**Table of crystals that contain nitrogen with their density, formation energy and Young's modulus**

For 9 crystals that contain nitrogen, the table gives density, formation energy and Young's modulus. Everything in it was computed with SevenNet-l3i5 in SevenNet. The mean atomic mass doesn't come out of the calculations at all. It is fixed by the formula.

```
crystal	density (g/cm³)	formation energy (eV/atom)	Young's modulus (GPa)	mean atomic mass (u)
SiGe2CN4O2 (P1)	3.961	-0.6071	188.92	27.34
Ge3N4 (P6_3/m)	5.119	-0.0942	190.35	39.13
AlGaInN3 (P3m1)	5.503	-0.5362	191.82	42.26
YInN2 (I4_1/amd)	6.865	-0.7252	201.77	57.94
Zr2HfTiN4 (C2)	8.342	-1.6522	325.67	58.10
TaV2MoCN3 (P3m1)	9.066	-0.6587	316.55	54.10
Zr2Hf2CN2 (R3m)	9.751	-1.2770	229.93	82.78
CrW7N8 (P3m1)	14.993	-0.3013	314.53	90.68
Ta7WCN5 (Amm2)	15.166	-0.7578	241.77	109.47
```

Crystals with a higher Young's modulus mostly have a higher density as well, though not in every case. It doesn't hold for Zr2HfTiN4 and Ta7WCN5. With 325.67 GPa against 241.77 GPa, Zr2HfTiN4 has the higher Young's modulus of the two, yet its density (8.342 g/cm³) is lower than that of Ta7WCN5 (15.166 g/cm³). A similar Young's modulus doesn't mean a similar density here. TaV2MoCN3 and CrW7N8 have 316.55 GPa and 314.53 GPa, but 9.066 g/cm³ and 14.993 g/cm³.